Values of transverse speed of sound and volume per atom for 6 crystals that contain tantalum are given below. They were computed with UPET using PET-OMAD-S.

| crystal | transverse speed of sound (km/s) | volume per atom (Å³) |
|---|---|---|
| TiTaSi2Ge2 (C2) | 3.656 | 14.8 |
| Zr3Ta2C5 (R-3m) | 4.083 | 11.9 |
| TiTaAl2Ru4 (R-3m) | 3.342 | 14.0 |
| TaAs2 (I4/mmm) | 2.747 | 16.4 |
| Ta2Mo (CdI2 type) | 2.006 | 16.8 |
| Ta3Mo3C4N2 (P2) | 4.125 | 10.5 |

In most cases, the larger the volume per atom, the lower the transverse speed of sound. TiTaSi2Ge2 and TiTaAl2Ru4 do not follow this tendency. The volume per atom of TiTaSi2Ge2 is larger (14.8 Å³ vs. 14.0 Å³), yet its transverse speed of sound is higher than that of TiTaAl2Ru4 (3.656 km/s vs. 3.342 km/s). Volume per atom: maximum 16.8 Å³ for Ta2Mo, minimum 10.5 Å³ for Ta3Mo3C4N2.